Band gaps in a set of crystals that contain hafnium

The table lists 11 crystals that contain hafnium with their band gaps, calculated with PBEsol in Quantum ESPRESSO. Each crystal structure had been relaxed with PBE+D3(BJ) beforehand. Unlike the other columns, the mean atomic mass comes directly from the formula, not from the calculations.

```
crystal     structure  mean atomic mass (u)  band gap (eV)
HfSn2S6          C2/m                    68           0.43
Hf3SnS8         P-3m1                    76           0.80
HfNCl            R-3m                    76           2.18
HfS2        CdI2 type                    81           0.79
ZrHfTeSeS2       P3m1                    90           0.00
Zr3HfSe8        P-3m1                    90           0.00
Hf2TeSeS2        P3m1                   105           0.00
ZrHf3Se8        P-3m1                   105           0.15
HfSe2       CdI2 type                   112           0.25
ZrHfTe2Se2         Pm                   114           0.00
Hf3SnTe8        P-3m1                   140           0.00
```

Comparing any two crystals, the one with the higher mean atomic mass usually has the smaller band gap. HfSe2 and ZrHfTeSeS2 go against this tendency: HfSe2 has the higher mean atomic mass (112 u against 90 u), yet its band gap, 0.25 eV, is larger than that of ZrHfTeSeS2, 0.00 eV.